What follows is a table of 10 point defects in crystals that contain iron together with their maximum atomic spin moment and density of states near the Fermi level, each value calculated with PBEsol in Quantum ESPRESSO. The structures used here were relaxed beforehand with PBE, a separate method from the one used for the properties.

```
crystal       crystal structure                                          defect  max. spin moment of an atom (μB)  DOS within 0.4 eV of the Fermi level (states/eV per atom)
V2MnFe                   P4/mmm                                          25% Cr                             0.281                                                       0.77
FeCo2Ni                    Cmmm                                          25% Al                             2.595                                                       1.10
Fe2AsI                        –                                   25% Te, sheet                             2.708                                                       0.58
Fe2CoNi                  P4/mmm                                          25% Cu                             2.772                                                       1.07
AlFeCo2                  P4/mmm                                          25% Ge                             2.869                                                       0.50
FeNiPt                     P3m1  25% Co, −1% biaxial strain in the (0001) plane                             2.885                                                       0.95
FePd                       R-3m                                          25% Ag                             2.971                                                       0.93
FeNiPt2                  P4/mmm                                          25% Al                             3.033                                                       0.99
MnFe2Co2Ni7                Pmmm                                        14.3% Cu                             3.175                                                       0.83
Fe3Ni4Pd2Pt3               Pmm2                                          25% Mn                             3.492                                                       0.95
```

Within this set of crystals, the maximum atomic spin moment does not depend on the density of states near the Fermi level in any evident manner.